**Comparing minimum optical phonon frequency, mean nearest-neighbour distance, maximum zone-centre phonon frequency without LO shift and density among crystals of space group Cmmm**

For 16 crystals of space group Cmmm, we collect here the minimum optical phonon frequency, mean nearest-neighbour distance, maximum zone-centre phonon frequency without LO shift and density as calculated with PBEsol using the unnamed plane-wave code.

```json
[
  {"crystal": "MgBeC4", "min. optical phonon at Γ (cm⁻¹)": -373.01, "mean nearest-neighbour distance (Å)": 1.49, "max. phonon at Γ, no LO shift (cm⁻¹)": 1956.3, "density (g/cm³)": 2.0},
  {"crystal": "RbKAl2H8", "min. optical phonon at Γ (cm⁻¹)": -104.14, "mean nearest-neighbour distance (Å)": 1.90, "max. phonon at Γ, no LO shift (cm⁻¹)": 1760.1, "density (g/cm³)": 2.2},
  {"crystal": "Al7Ag", "min. optical phonon at Γ (cm⁻¹)": 79.95, "mean nearest-neighbour distance (Å)": 2.80, "max. phonon at Γ, no LO shift (cm⁻¹)": 324.2, "density (g/cm³)": 3.8},
  {"crystal": "Si3GeO8", "min. optical phonon at Γ (cm⁻¹)": 198.68, "mean nearest-neighbour distance (Å)": 1.78, "max. phonon at Γ, no LO shift (cm⁻¹)": 899.1, "density (g/cm³)": 4.8},
  {"crystal": "SrZn2O3", "min. optical phonon at Γ (cm⁻¹)": -118.01, "mean nearest-neighbour distance (Å)": 2.03, "max. phonon at Γ, no LO shift (cm⁻¹)": 587.2, "density (g/cm³)": 5.4},
  {"crystal": "Zr3GeO8", "min. optical phonon at Γ (cm⁻¹)": 60.28, "mean nearest-neighbour distance (Å)": 1.99, "max. phonon at Γ, no LO shift (cm⁻¹)": 777.1, "density (g/cm³)": 5.5},
  {"crystal": "V3PbO8", "min. optical phonon at Γ (cm⁻¹)": -137.18, "mean nearest-neighbour distance (Å)": 1.92, "max. phonon at Γ, no LO shift (cm⁻¹)": 697.4, "density (g/cm³)": 6.2},
  {"crystal": "Zr2VWO8", "min. optical phonon at Γ (cm⁻¹)": 64.06, "mean nearest-neighbour distance (Å)": 1.98, "max. phonon at Γ, no LO shift (cm⁻¹)": 773.9, "density (g/cm³)": 6.4},
  {"crystal": "Al4Ni3Ag", "min. optical phonon at Γ (cm⁻¹)": 91.19, "mean nearest-neighbour distance (Å)": 2.52, "max. phonon at Γ, no LO shift (cm⁻¹)": 358.9, "density (g/cm³)": 6.4},
  {"crystal": "AlWSe4", "min. optical phonon at Γ (cm⁻¹)": -97.71, "mean nearest-neighbour distance (Å)": 2.47, "max. phonon at Γ, no LO shift (cm⁻¹)": 351.8, "density (g/cm³)": 6.7},
  {"crystal": "GaIn3Te4", "min. optical phonon at Γ (cm⁻¹)": 33.23, "mean nearest-neighbour distance (Å)": 3.02, "max. phonon at Γ, no LO shift (cm⁻¹)": 129.5, "density (g/cm³)": 6.8},
  {"crystal": "HfSiSn2O8", "min. optical phonon at Γ (cm⁻¹)": 64.25, "mean nearest-neighbour distance (Å)": 1.92, "max. phonon at Γ, no LO shift (cm⁻¹)": 795.5, "density (g/cm³)": 7.1},
  {"crystal": "NbMo3N4", "min. optical phonon at Γ (cm⁻¹)": -296.04, "mean nearest-neighbour distance (Å)": 2.13, "max. phonon at Γ, no LO shift (cm⁻¹)": 600.8, "density (g/cm³)": 9.1},
  {"crystal": "Hf2TiC3", "min. optical phonon at Γ (cm⁻¹)": 139.90, "mean nearest-neighbour distance (Å)": 2.23, "max. phonon at Γ, no LO shift (cm⁻¹)": 674.1, "density (g/cm³)": 10.6},
  {"crystal": "TaNbMo2", "min. optical phonon at Γ (cm⁻¹)": 92.75, "mean nearest-neighbour distance (Å)": 2.74, "max. phonon at Γ, no LO shift (cm⁻¹)": 240.7, "density (g/cm³)": 11.8},
  {"crystal": "ZrHf3N4", "min. optical phonon at Γ (cm⁻¹)": 118.96, "mean nearest-neighbour distance (Å)": 2.24, "max. phonon at Γ, no LO shift (cm⁻¹)": 536.4, "density (g/cm³)": 12.3}
]
```

The largest mean nearest-neighbour distance in the table belongs to GaIn3Te4 (3.02 Å), and the smallest to MgBeC4 (1.49 Å). The maximum zone-centre phonon frequency without LO shift and the mean nearest-neighbour distance tend to run counter to each other, with a higher maximum zone-centre phonon frequency without LO shift generally accompanied by a smaller mean nearest-neighbour distance. Not every crystal follows this pattern. Compare Zr3GeO8 and V3PbO8, whose maximum zone-centre phonon frequency without LO shift values are 777.1 cm⁻¹ and 697.4 cm⁻¹, respectively. Although the maximum zone-centre phonon frequency without LO shift of Zr3GeO8 is higher, its mean nearest-neighbour distance (1.99 Å) is larger than that of V3PbO8 (1.92 Å).

The phonon frequencies below follow the usual convention, with imaginary frequencies written as negative numbers. A structure with such a value is not stable in the form shown. Calculations of this kind do not tell us whether all of these crystals can actually be made, and some of them exist only on paper.